Minimum direct gap, ionisation energy and electron affinity across films that contain oxygen, as calculated

Each of the 9 films that contain oxygen in this table has its minimum direct gap, ionisation energy and electron affinity from a PBEsol calculation run in Quantum ESPRESSO 7.5. Before these calculations, the crystal structures were relaxed with PBE.

```json
[
  {"crystal": "Rb2O(10-11)", "crystal structure": "R-3m", "film": "18.2 Å", "minimum direct gap (eV)": 0.4, "ionisation energy (eV)": 1.8, "electron affinity (eV)": 1.4},
  {"crystal": "SiGeO4(010)", "crystal structure": "Cmmm", "film": "15.5 Å", "minimum direct gap (eV)": 2.1, "ionisation energy (eV)": 7.7, "electron affinity (eV)": 5.7},
  {"crystal": "ZrTiO4(100)", "crystal structure": "I-4m2", "film": "5.9 Å", "minimum direct gap (eV)": 2.7, "ionisation energy (eV)": 6.7, "electron affinity (eV)": 4.1},
  {"crystal": "RbAlO2(010)", "crystal structure": "Pna2_1", "film": "11.9 Å", "minimum direct gap (eV)": 2.8, "ionisation energy (eV)": 4.6, "electron affinity (eV)": 1.8},
  {"crystal": "MgSiO3(10-11)", "crystal structure": "R-3", "film": "7.9 Å", "minimum direct gap (eV)": 3.2, "ionisation energy (eV)": 5.6, "electron affinity (eV)": 2.4},
  {"crystal": "MgO(0001)", "crystal structure": "P6_3/mmc", "film": "12.7 Å", "minimum direct gap (eV)": 3.3, "ionisation energy (eV)": 5.6, "electron affinity (eV)": 2.3},
  {"crystal": "HfSiO4(001)", "crystal structure": "P2_1/c", "film": "10.0 Å", "minimum direct gap (eV)": 3.3, "ionisation energy (eV)": 5.9, "electron affinity (eV)": 2.6},
  {"crystal": "ZrO2(100)", "crystal structure": "P4_2/nmc", "film": "3.6 Å", "minimum direct gap (eV)": 3.7, "ionisation energy (eV)": 6.3, "electron affinity (eV)": 2.7},
  {"crystal": "HfGeO4(001)", "crystal structure": "I4_1/a", "film": "7.9 Å", "minimum direct gap (eV)": 3.7, "ionisation energy (eV)": 7.6, "electron affinity (eV)": 4.1}
]
```

Sorting the table by ionisation energy reveals a broad trend: crystals with a higher ionisation energy mostly have a larger electron affinity too. The highest ionisation energy in the table belongs to SiGeO4(010), at 7.7 eV, and the lowest ionisation energy to Rb2O(10-11), at 1.8 eV.